Lattice parameter a and minimum direct gap of crystals of space group P3m1 that contain tellurium

Calculations with vdW-DF-cx in SIESTA 5.4.2 give the lattice parameter a and minimum direct gap of the 9 crystals of space group P3m1 that contain tellurium shown in the table.

| crystal | a (Å) | minimum direct gap (eV) |
|---|---|---|
| MgZn5Te3Se3 | 4.2363 | 0.77 |
| MgZn3Te4 | 4.4166 | 1.32 |
| ScGe2SbTe5 | 4.2173 | 0.38 |
| Mg4Te3Se | 4.5062 | 2.19 |
| Ga3InTe2Se2 | 4.0150 | 0.35 |
| WMoTeSe3 | 3.3576 | 0.89 |
| Ga6In2Te3Se5 | 3.9936 | 0.30 |
| Zn6Te5Se | 4.2678 | 0.95 |
| ZnCdTe2 | 4.4739 | 0.80 |

A larger minimum direct gap mostly goes with a larger lattice parameter a in this table. The trend does not hold for every pair. WMoTeSe3 has the larger minimum direct gap (0.89 eV against 0.38 eV), yet its lattice parameter a is smaller than that of ScGe2SbTe5 (3.3576 Å against 4.2173 Å).